**Computed values of longitudinal speed of sound, Debye temperature, shear modulus and mean nearest-neighbour distance across crystals of space group C2/c**

Listed below are 9 crystals of space group C2/c together with their longitudinal speed of sound, Debye temperature, shear modulus and mean nearest-neighbour distance. Each value is the result of a SevenNet-l3i5 calculation performed in SevenNet.

| crystal | longitudinal speed of sound (km/s) | elastic Debye temperature (K) | shear modulus (GPa) | mean nearest-neighbour distance (Å) |
|---|---|---|---|---|
| CsAlS2 | 2.7 | 151.4 | 6.0 | 2.6324 |
| In2CuSn2 | 2.9 | 122.9 | 8.0 | 2.7853 |
| YTaS4 | 4.6 | 280.6 | 27.8 | 2.4352 |
| PdP2 | 4.6 | 294.3 | 28.0 | 2.2702 |
| MgZnGe2O6 | 4.8 | 413.0 | 38.0 | 1.8180 |
| PtP2 | 4.2 | 278.2 | 38.1 | 2.2573 |
| Ga2Ge2O7 | 5.7 | 453.4 | 48.2 | 1.7762 |
| NiP2 | 6.5 | 445.0 | 48.3 | 2.2031 |
| Fe5B2 | 6.3 | 522.0 | 82.5 | 2.0600 |

Across the table, the Debye temperature tends to decrease as the mean nearest-neighbour distance increases, though not in every case. One departure from the trend concerns YTaS4 and PtP2. With a mean nearest-neighbour distance of 2.4352 Å, YTaS4 lies above PtP2 at 2.2573 Å, but its Debye temperature, 280.6 K, is higher than that of PtP2, 278.2 K. The mean nearest-neighbour distance does not follow a monotonic course in the series NiP2 2.2031 Å, PdP2 2.2702 Å, PtP2 2.2573 Å, even though only one element varies, down a group of the periodic table.